# Crystals that contain hafnium: transverse speed of sound, bulk modulus and mean nearest-neighbour distance

This table covers 17 crystals that contain hafnium. Their transverse speed of sound, bulk modulus and mean nearest-neighbour distance were calculated with MACE-MPA-0 using MACE.

```
crystal              transverse speed of sound (km/s)  bulk modulus (GPa)  mean nearest-neighbour distance (Å)
HfCu2Se3 (C2/m)                                  1.69               41.64                                2.460
HfSnSe2S2 (P1)                                   1.69               49.06                                2.611
Hf2Sn2SeS7 (P1)                                  2.14               68.37                                2.565
HfZn2 (cubic Laves)                              2.39              106.11                                2.742
Zr3Hf2Pb5O15 (R3m)                               2.55              123.43                                2.133
CaLa2HfO6 (P2_1/c)                               3.01              131.32                                2.173
HfZn4SnO8 (F-43m)                                2.67              143.83                                2.034
ZrHf2NbO8 (C222)                                 2.57              147.77                                2.071
Hf2TiTaO8 (Pm)                                   2.48              151.64                                2.014
HfSi2 (Cmcm)                                     3.73              153.09                                2.566
Zr3Hf3O2 (P1)                                    2.42              153.69                                2.251
ZrHf3O8 (I-42d)                                  2.43              161.92                                2.075
Ba2HfTiO6 (Fm-3m)                                3.69              162.02                                2.201
HfVO4 (Pc)                                       2.99              191.43                                1.942
ZrHf3AsC3 (Pmmm)                                 3.42              193.20                                2.348
Hf2CrN3 (C2/m)                                   2.74              207.21                                2.164
Hf2Ti3NbC6 (C2/m)                                4.81              261.83                                2.219
```

Hf2Ti3NbC6 shows the highest bulk modulus in the table (261.83 GPa), while HfCu2Se3 shows the lowest (41.64 GPa). A higher transverse speed of sound goes, on the whole, with a higher bulk modulus.

Against the trend, CaLa2HfO6 combines a higher transverse speed of sound than ZrHf3O8 (3.01 km/s versus 2.43 km/s) with a lower bulk modulus (131.32 GPa versus 161.92 GPa). The 3 crystals that contain selenium have a mean bulk modulus of 53.02 GPa. The others average 163.46 GPa.